The table lists the electron affinity and mean nearest-neighbour distance of 11 films with (110) faces. All values were calculated with PBE in GPAW.

```
crystal,crystal structure,film,electron affinity (eV),mean nearest-neighbour distance (Å)
GeSnO4(110),I4_1md,9.4 Å,6.4,1.915
Na2ClF(110),P4/mmm,10.6 Å,1.7,2.478
CuInS2(110),I-42d,3.9 Å,4.1,2.328
TiPtGe(110),half-Heusler,4.2 Å,4.1,2.482
HfSiO4(110),F-43m,8.8 Å,5.2,1.686
Cd2As2O7(110),C2/m,16.7 Å,5.5,1.817
BN(110),zinc blende,3.8 Å,5.7,1.488
AlP(110),zinc blende,13.6 Å,4.6,2.363
MgSe(110),zinc blende,8.4 Å,3.5,2.535
CdS(110),zinc blende,16.8 Å,4.6,2.526
Li5I3Br2(110),–,"11 Å, Br at the surface",2.0,2.747
```

As a rule, a larger mean nearest-neighbour distance goes with a smaller electron affinity in this table. An exception is GeSnO4(110). Its mean nearest-neighbour distance of 1.915 Å is larger than the 1.686 Å of HfSiO4(110). Its electron affinity of 6.4 eV is larger than the 5.2 eV of HfSiO4(110). Split the table into two groups. The 3 crystals that contain oxygen have a mean electron affinity of 5.7 eV. The rest have a mean of 3.8 eV.